# The mean nearest-neighbour distance and density of crystals of two elements

This table brings together 13 crystals of two elements and reports their mean nearest-neighbour distance and density, which we compute with GFN1-xTB in tblite 0.8.0. The calculations play no part in the mean atomic mass, which the formula already gives.

```
crystal             mean nearest-neighbour distance (Å)  density (g/cm³)  mean atomic mass (u)
Pt5Se4 (P2_1/c)                                    2.53            12.16                143.48
Ru9Mo (P-6m2)                                      2.69            11.48                100.56
WS2 (Pnma)                                         2.39             7.68                 82.65
Ge7Sn (Pmn2_1)                                     2.50             5.17                 78.39
SiSn (Cm)                                          2.49             4.55                 73.40
BeTe (zinc blende)                                 2.41             5.30                 68.31
SiGe3 (Cmcm)                                       2.47             4.30                 61.49
AlAs (zinc blende)                                 2.41             3.90                 50.95
Si3Sn (Imm2)                                       2.44             3.50                 50.74
SiGe (Iba2)                                        2.43             3.93                 50.36
BeSe (NiAs type)                                   2.47             4.83                 43.99
Si5Ge2 (Imma)                                      2.43             3.01                 40.81
BN (NiAs type)                                     1.78             3.65                 12.41
```

Of all entries, Pt5Se4 shows the highest density (12.16 g/cm³), while Si5Ge2 shows the lowest (3.01 g/cm³). The table shows a tendency for the mean atomic mass to increase along with the density.

One exception involves BeSe and AlAs. Although BeSe has the higher density, with 4.83 g/cm³ against 3.90 g/cm³, its mean atomic mass of 43.99 u is lower than that of AlAs, 50.95 u. AlAs has heavier atoms than BeSe and is still the less dense crystal. Each atom occupies 21.681 Å³ on average, compared with 15.138 Å³, and this accounts for the difference. Of the crystals in the table, 5 contain silicon. Their mean density is 3.86 g/cm³, against 6.77 g/cm³ for the remainder.